This table covers 9 crystals of space group Pm. For each, it gives the Young's modulus, transverse speed of sound and formation energy. We calculated them with SevenNet-l3i5 in SevenNet.

```
crystal,Young's modulus (GPa),transverse speed of sound (km/s),formation energy (eV/atom)
In2Ag2S3O,42.8,1.7,-0.52
NbSi2Ge4Pb,50.7,1.7,0.18
In6SbAs3P2,59.3,2.1,-0.21
Co5Pd3,146.4,2.3,0.02
Fe2Ni8PdPt,187.2,2.6,-0.06
Mg3Zn3W2N8,113.8,2.7,-0.60
Mg2ZnCdO4,97.8,2.8,-1.90
NiRu3Si3Ge,177.5,2.9,-0.51
Al3GaPN3,168.6,4.2,-0.83
```

The transverse speed of sound tends to follow the Young's modulus. When the Young's modulus is higher, the transverse speed of sound is mostly higher. Co5Pd3 and Mg2ZnCdO4 break the pattern. The Young's modulus is 146.4 GPa for Co5Pd3 and 97.8 GPa for Mg2ZnCdO4. The transverse speed of sound is 2.3 km/s for Co5Pd3 and 2.8 km/s for Mg2ZnCdO4, so that of Co5Pd3 is lower. Fe2Ni8PdPt likewise goes against the tendency when set beside Al3GaPN3. Its Young's modulus of 187.2 GPa exceeds the 168.6 GPa of Al3GaPN3. However, the transverse speed of sound of Fe2Ni8PdPt is lower: 2.6 km/s, against 4.2 km/s for Al3GaPN3.